### A table of Debye temperature, longitudinal speed of sound and Poisson's ratio for crystals of space group R-3m

All of the numbers in the following table come from calculations with MACE-MPA-0, run in MACE. They give the Debye temperature, longitudinal speed of sound and Poisson's ratio of 9 crystals of space group R-3m.

```
crystal     elastic Debye temperature (K)  longitudinal speed of sound (km/s)  Poisson's ratio
Al4InN5                            845.35                               9.055           0.2245
Cr4MoN5                            437.47                               5.819           0.3599
Ta4CoRuMo2                         378.68                               5.522           0.3167
Ge5SnN8                            661.85                               7.481           0.2279
Co3Rh                              488.64                               6.078           0.2766
CaPbSe2                            227.23                               3.659           0.2546
Al4Ga3Tl                           161.17                               3.254           0.4090
Zr2Co3Os                           331.01                               5.102           0.3551
NiO                                661.58                               7.409           0.2548
```

The Poisson's ratio and the longitudinal speed of sound generally move in opposite directions here: where the Poisson's ratio is higher, the longitudinal speed of sound is usually lower. The comparison of Cr4MoN5 with CaPbSe2 goes against the trend. Although Cr4MoN5 has the higher Poisson's ratio of the two, 0.3599 rather than 0.2546, its longitudinal speed of sound is higher: 5.819 km/s against 3.659 km/s. If we sort the table by Poisson's ratio, Al4Ga3Tl comes out on top with 0.4090, and Al4InN5 sits at the bottom with 0.2245.